Calculated values of the volume per atom and density are presented for 17 crystals of two elements. The calculations were carried out with LAMMPS 22 Jul 2025 at the EAM level. Values of the mean atomic mass are derived from the formula rather than from the calculations.

```
crystal,mean atomic mass (u),volume per atom (Å³),density (g/cm³)
Zr2Cu (I4/mmm),82.00,19.787,6.88
Al2Co (P-3m1),37.63,13.436,4.65
FeCo (Cmmm),57.39,11.352,8.39
TiW2 (C2/m),138.52,16.516,13.93
AuPd (Fd-3m),151.69,15.844,15.90
Ta2Co (antifluorite),140.28,16.942,13.75
TiMo (Imma),71.91,16.491,7.24
TiW (R-3m),115.85,17.616,10.92
TiAg (C2/m),77.87,17.719,7.30
Mg5Al3 (Amm2),25.31,20.231,2.08
MgTi (WC type),36.09,19.540,3.07
NiCu (C2),61.12,11.336,8.95
TiCu (P4/nmm),55.71,14.847,6.23
MgAu (CsCl type),110.64,19.085,9.63
ZrMo (CsCl type),93.59,18.584,8.36
Al7Pt (Cmmm),47.99,15.801,5.04
TiMo (Pmm2),71.91,16.515,7.23
```

No clear relationship between the volume per atom and the density emerges from this table. Density is obtained as the mean atomic mass over the volume per atom. Expressing these in u and Å³ respectively, a factor of 1.6605 converts the quotient to g/cm³.